Below you will find 14 crystals of three elements, together with their minimum direct gaps. These numbers were calculated using VASP 6.6.1 and TPSS. These calculations start from crystal structures that had been relaxed with another method, namely r2SCAN. Only the mean atomic mass column was not calculated in this way: it is taken from the formula.

| crystal | structure | minimum direct gap (eV) | mean atomic mass (u) |
|---|---|---|---|
| K2Zn6O7 | P4_2/mnm | 0.92 | 39 |
| MnRh2O4 | spinel | 0.91 | 46 |
| Mg2Cd3O5 | Imm2 | 0.61 | 47 |
| Zr3HfO8 | Cmmm | 3.51 | 48 |
| HfSn3O8 | Cmmm | 1.23 | 55 |
| K2PtC2 | P-3m1 | 1.01 | 59 |
| HfSnO4 | I4_1md | 2.48 | 60 |
| ZrHf3O8 | P-4m2 | 4.55 | 63 |
| HfWO5 | Pmm2 | 0.28 | 63 |
| Mg2Hg3O5 | Imm2 | 0.43 | 73 |
| Al4GaSb5 | Imm2 | 1.26 | 79 |
| ZnIn2Se4 | I-42m | 1.05 | 87 |
| Cd2TeSe | Pmn2_1 | 0.60 | 108 |
| CsScI4 | Cmmm | 1.77 | 114 |

The largest minimum direct gap in this table is that of ZrHf3O8, 4.55 eV, while the smallest is that of HfWO5, 0.28 eV. There is no clear link between the minimum direct gap and the mean atomic mass among these crystals. Two crystals can share nearly the same minimum direct gap and still differ in mean atomic mass: Mg2Cd3O5 has 0.61 eV and 47 u, while Cd2TeSe has 0.60 eV and 108 u.